Crystals that contain bromine: minimum direct gap and density

Calculations with r2SCAN+D3(BJ), carried out in VASP 6.6.1, yielded the minimum direct gap and density of the 6 crystals that contain bromine shown in the table.

\begin{tabular}{lrrr}
\hline
crystal & structure & minimum direct gap (eV) & density (g/cm³) \\
\hline
K2CdBr2F2 & P4/mmm & 4.082 & 3.4 \\
GeBr4 & P-43m & 2.784 & 3.6 \\
ZrBrN & Pmmn & 2.217 & 4.8 \\
BiBr3 & C2/m & 3.076 & 5.2 \\
HgBr2 & Cmc2\_1 & 2.687 & 6.2 \\
HgBr2 & R-3m & 2.125 & 6.7 \\
\hline
\end{tabular}

With 4.082 eV, the minimum direct gap of K2CdBr2F2 is the largest in the table. That of HgBr2 (R-3m), 2.125 eV, is the smallest. A higher density is in general accompanied by a smaller minimum direct gap. One departure is seen for BiBr3, whose density of 5.2 g/cm³ is higher than the 3.6 g/cm³ of GeBr4, while its minimum direct gap of 3.076 eV is larger than the 2.784 eV of GeBr4.